## Crystals of space group P-3m1: transverse speed of sound and density

For 8 crystals of space group P-3m1, we calculate the transverse speed of sound and density with MACE-MPA-0, running the calculations in MACE, and collect the results in the table below.

| crystal | transverse speed of sound (km/s) | density (g/cm³) |
|---|---|---|
| Ag3I2Br | 1.150 | 6.538 |
| Li2Mg3Au | 2.392 | 4.319 |
| HfTiTaN3 | 3.056 | 11.639 |
| YGa2InO6 | 3.429 | 5.887 |
| In2Fe9GeC3 | 3.486 | 8.150 |
| VWN2 | 3.761 | 11.455 |
| ScGa3O6 | 3.780 | 5.287 |
| Al3Ga4InO12 | 3.792 | 5.244 |

The transverse speed of sound ranges from 1.150 km/s for Ag3I2Br up to 3.792 km/s for Al3Ga4InO12. We find no obvious pattern linking the density to the transverse speed of sound across the table.